The data set covers 17 films with (11-20) faces. For each crystal it gives mean nearest-neighbour distance and band gap, calculated with LDA using VASP.

\begin{tabular}{lrrrr}
\hline
crystal & crystal structure & film & mean nearest-neighbour distance (Å) & band gap (eV) \\
\hline
CoIr(11-20) & R-3m & 9.2 Å & 2.481 & 0.000 \\
ZrMoCN(11-20) & P3m1 & 6.0 Å & 2.063 & 0.000 \\
La2NiSi3(11-20) & P-6m2 & 6.0 Å & 2.523 & 0.000 \\
In2SbP(11-20) & P3m1 & 6.5 Å & 2.580 & 0.566 \\
ZnCu3(11-20) & R-3m & 6.4 Å & 2.430 & 0.000 \\
NbW2CN2(11-20) & P-6m2 & 5.8 Å & 2.079 & 0.000 \\
ScZnAlO4(11-20) & R3m & 8.0 Å & 1.875 & 3.128 \\
Hf3TiC4(11-20) & R-3m & 6.4 Å & 2.091 & 0.000 \\
AlIn4As2P3(11-20) & R3m & 8.2 Å & 2.477 & 1.147 \\
InBP2(11-20) & R3m & 7.2 Å & 2.069 & 0.517 \\
AlInO3(11-20) & R3c & 10.2 Å & 1.900 & 1.918 \\
MoP(11-20) & WC type & 4.8 Å & 2.388 & 0.000 \\
HfNbCN(11-20) & R3m & 9.4 Å & 2.128 & 0.000 \\
HfTaC2(11-20) & R-3m & 7.9 Å & 2.150 & 0.000 \\
AlInSbP(11-20) & R3m & 8.4 Å & 2.484 & 0.873 \\
InAlSb2(11-20) & R3m & 4.4 Å & 2.653 & 1.200 \\
ScAlO3(11-20) & R-3 & 7.5 Å & 1.874 & 3.445 \\
\hline
\end{tabular}

No clear trend links mean nearest-neighbour distance and band gap in these data. Compare AlInO3(11-20) with ScAlO3(11-20). Their mean nearest-neighbour distances nearly match, at 1.900 Å and 1.874 Å. Their band gaps do not, at 1.918 eV and 3.445 eV. The mean nearest-neighbour distance ranges from 1.874 Å for ScAlO3(11-20) to 2.653 Å for InAlSb2(11-20).